Calculated Debye temperature and volume per atom for crystals that contain strontium

Below are 14 crystals that contain strontium with their Debye temperature and volume per atom. All values were calculated in SevenNet 0.13.0 at the SevenNet-0+D3(BJ) level.

| crystal | structure | elastic Debye temperature (K) | volume per atom (Å³) |
|---|---|---|---|
| Sr4ZrTi3O12 | Im-3m | 625 | 12.646 |
| Sr2HfSnO6 | C2/m | 445 | 13.593 |
| CsSrI3 | cubic perovskite | 100 | 51.596 |
| SrHfTaNbO8 | Cm | 299 | 14.124 |
| BaSrF4 | Fd-3m | 290 | 18.535 |
| Sr2CaGa3Ge3H3 | R3 | 230 | 18.063 |
| SrHf2PbO6 | Imm2 | 409 | 13.791 |
| SrTi2PbO6 | Fm-3m | 547 | 12.144 |
| BaSrZr2O6 | Fm-3m | 540 | 14.865 |
| BaSrHf2O6 | Cmmm | 483 | 14.237 |
| Sr2CdTeO6 | C2/m | 321 | 13.964 |
| Sr2NiSeO6 | I4/m | 448 | 11.751 |
| SrLi3InTe4 | P-43m | 149 | 32.755 |
| Sr2I2O | Cmmm | 188 | 30.059 |

There is a general tendency here for a larger volume per atom to go with a lower Debye temperature. The trend fails for BaSrZr2O6 and SrHf2PbO6. Although the volume per atom of BaSrZr2O6 is larger (14.865 Å³, against 13.791 Å³), its Debye temperature is higher, at 540 K against 409 K. A further case: volume per atom is 12.646 Å³ for Sr4ZrTi3O12 and 11.751 Å³ for Sr2NiSeO6, so Sr4ZrTi3O12 has the larger volume per atom. Even so, the Debye temperature of Sr4ZrTi3O12 (625 K) is higher than that of Sr2NiSeO6 (448 K). Mean Debye temperature: 430 K for the 10 crystals that contain oxygen, 192 K for the rest.